Using SIESTA at the optB88-vdW level, we obtain the surface energy, mean nearest-neighbour distance, work function and density of states near the Fermi level for 7 films with (100) faces. The table below summarizes them.

```
crystal       crystal structure    film  surface energy (J/m²)  mean nearest-neighbour distance (Å)  work function (eV)  DOS within 0.2 eV of the Fermi level (states/eV per atom)
SnSb(100)                 I-4m2  12.1 Å                   0.45                               3.0757               4.275                                                      0.463
IrTe2(100)                 C2/m  10.1 Å                   0.78                               2.6462               4.896                                                      0.567
CdAg2(100)                 Immm   9.1 Å                   1.09                               2.9063               4.064                                                      0.353
TiMoSi2(100)             P2_1/m   9.7 Å                   1.75                               2.5268               4.000                                                      0.781
Ni2SiGe(100)             Pmn2_1  10.2 Å                   1.79                               2.3109               4.633                                                      0.399
TiVNiGe(100)             Pmn2_1   4.2 Å                   1.82                               2.3917               4.518                                                      1.234
NiSi(100)                  Pnma  10.3 Å                   2.31                               2.3017               4.788                                                      0.409
```

Knowing the density of states near the Fermi level of a crystal in this table tells little about its surface energy. For the density of states near the Fermi level, TiVNiGe(100) marks the upper end of the table at 1.234 states/eV per atom, and CdAg2(100) marks the lower end at 0.353 states/eV per atom.